**Maximum atomic spin moment, density of states near the Fermi level and degree of spin polarisation near the Fermi level of crystals that contain ruthenium, calculated values**

Here are the calculated maximum atomic spin moment, density of states near the Fermi level and degree of spin polarisation near the Fermi level for 13 crystals that contain ruthenium, obtained with optB88-vdW in VASP. These values rest on structures relaxed with PBEsol. For completeness: the mean atomic mass is derived from the formula alone.

| crystal | structure | max. spin moment of an atom (μB) | DOS within 0.2 eV of the Fermi level (states/eV per atom) | mean atomic mass (u) | degree of spin polarisation (%) |
|---|---|---|---|---|---|
| Sr2RuSnO6 | I4/m | 1.38 | 0.50 | 49.10 | 100 |
| Sr2HfRuO6 | I4/m | 1.38 | 0.28 | 55.08 | 95 |
| Sr2ZrRuO6 | I4/m | 1.40 | 0.27 | 46.35 | 95 |
| AlRuN2 | P-4m2 | 0.38 | 0.69 | 39.02 | 56 |
| Co3RuSi4 | R3 | 0.24 | 0.60 | 48.78 | 36 |
| Co3Pd2RuSi3 | Amm2 | 0.80 | 0.87 | 63.88 | 31 |
| Hf2VRu3Si3 | Amm2 | 0.76 | 0.63 | 88.38 | 11 |
| Zr2VRu3Si3 | Amm2 | 0.74 | 0.64 | 68.98 | 10 |
| RuPbO3 | cubic perovskite | 0.86 | 0.62 | 71.25 | 6 |
| SrRuO3 | cubic perovskite | 1.07 | 0.55 | 47.34 | 3 |
| Ta2VRu3Si3 | Amm2 | 0.33 | 0.76 | 88.92 | 2 |
| CaRuO3 | cubic perovskite | 1.14 | 0.50 | 37.83 | 2 |
| BaRuO3 | cubic perovskite | 0.86 | 0.66 | 57.28 | 1 |

Of the crystals in the table, Sr2ZrRuO6 has the largest maximum atomic spin moment, 1.40 μB, and Co3RuSi4 the smallest maximum atomic spin moment, 0.24 μB. In most cases, the crystal with the larger maximum atomic spin moment has the lower density of states near the Fermi level. Co3Pd2RuSi3 and Co3RuSi4 go against this. The maximum atomic spin moment of Co3Pd2RuSi3 is larger (0.80 μB against 0.24 μB), but its density of states near the Fermi level is higher (0.87 states/eV per atom against 0.60 states/eV per atom). The mean maximum atomic spin moment is 1.31 μB for the 4 crystals that contain strontium and 0.68 μB for the remainder.